The following table gives calculated formation energy, minimum direct gap, density and effective hole mass for 13 crystals that contain tellurium. The calculations used PBEsol and were carried out in VASP.

```
crystal      structure  formation energy (eV/atom)  minimum direct gap (eV)  density (g/cm³)  hole mass (mₑ)
Th2TeN2         I4/mmm                      −1.907                     1.50             9.65           0.334
Li2SnTeO6           R3                      −1.675                     2.07             5.67           2.397
CsYTe2            R-3m                      −1.400                     1.85             5.23           0.320
Ba2CdHgTe4      Pmn2_1                      −0.979                     0.89             6.23           0.298
Mg6CdTe4Se3        R3m                      −0.902                     1.18             3.94           0.361
Mg5Te4Se           R3m                      −0.886                     1.92             3.71           0.463
Mg3Te2Se         P-6m2                      −0.872                     1.05             4.63           0.385
Mg2BeCd2Te5        R3m                      −0.493                     1.41             4.86           0.281
Zn3Te2S           C222                      −0.492                     1.03             5.39           0.225
NaAlCd2Te4       I-42m                      −0.482                     1.15             4.79           0.288
Pb5TeSe2S2        I4mm                      −0.477                     0.34             8.06           0.201
Pb5Te4S           C2/m                      −0.405                     0.55             8.28           0.106
PbTe         rock salt                      −0.375                     0.65             8.32           0.100
```

Of the crystals listed, Li2SnTeO6 has the largest effective hole mass (2.397 mₑ) and PbTe has the smallest effective hole mass (0.100 mₑ). Sorting by effective hole mass and by minimum direct gap gives broadly similar orders, since crystals with a larger effective hole mass tend to have a larger minimum direct gap. Mg3Te2Se and CsYTe2 go against this tendency. The effective hole mass of Mg3Te2Se (0.385 mₑ) is larger than that of CsYTe2 (0.320 mₑ), yet its minimum direct gap (1.05 eV) is smaller than the minimum direct gap of CsYTe2 (1.85 eV).